**Densities of states near the Fermi level for a set of crystals that contain gold**

The densities of states near the Fermi level listed here for 11 crystals that contain gold are calculated values. We obtained them with PW91 in FLEUR. The crystal structures were relaxed beforehand with a different method, PBEsol. The mean atomic mass is included for reference. It follows from the formula and involves no calculation of the crystal.

```
crystal        structure  DOS within 0.2 eV of the Fermi level (states/eV per atom)  mean atomic mass (u)
Ag3Au3Sb2          P-6m2                                                      0.285                   145
AlAgAu5Sn            R3m                                                      0.290                   155
Ga2Au       antifluorite                                                      0.310                   112
Ga2Ag3Au3          P-6m2                                                      0.358                   132
Ni2AuPtSi4            Pm                                                      0.384                    78
Ni2AuSn          Heusler                                                      0.518                   108
MnAuSb            P4/nmm                                                      0.524                   125
Au2Br3              R-3c                                                      0.826                   127
CoAuAs             P-62m                                                      0.992                   110
FeCo2Au4            R-3m                                                      1.030                   137
Y3Au2             P4/mbm                                                      1.223                   132
```

Of the crystals listed, Y3Au2 has the highest density of states near the Fermi level (1.223 states/eV per atom) and Ag3Au3Sb2 the lowest (0.285 states/eV per atom). In this table the mean atomic mass and the density of states near the Fermi level show no clear relation. The mean atomic mass is almost the same for Ga2Au (112 u) and CoAuAs (110 u), yet the density of states near the Fermi level differs clearly, 0.310 states/eV per atom against 0.992 states/eV per atom.